Listed below are 15 crystals of two elements, each with its mean nearest-neighbour distance and density of states near the Fermi level as calculated with r2SCAN+D3(BJ) in VASP 6.6.1.

| crystal | structure | mean nearest-neighbour distance (Å) | DOS within 0.2 eV of the Fermi level (states/eV per atom) |
|---|---|---|---|
| KP3 | I4/mcm | 2.48 | 2.522 |
| LuS | wurtzite | 2.56 | 1.470 |
| Ba2N | R-3m | 2.74 | 0.530 |
| Ca2P | R-3m | 2.82 | 0.508 |
| WP2 | I4/mmm | 2.58 | 0.507 |
| LuS | rock salt | 2.66 | 0.397 |
| Hf3Te2 | I4/mmm | 2.93 | 0.387 |
| YbSi | Cmcm | 2.72 | 0.322 |
| Sr2N | R-3m | 2.60 | 0.294 |
| Ca2N | R-3m | 2.42 | 0.271 |
| SiC | WC type | 2.07 | 0.257 |
| WGe2 | I4/mmm | 2.66 | 0.201 |
| SiC | Pmma | 1.83 | 0.125 |
| As4Te3 | R-3m | 2.77 | 0.082 |
| GdAs | rock salt | 2.93 | 0.062 |

At the top of the range in density of states near the Fermi level stands KP3 with 2.522 states/eV per atom, while GdAs, with 0.062 states/eV per atom, sits at the bottom. Judging from this table, the mean nearest-neighbour distance says little about the density of states near the Fermi level.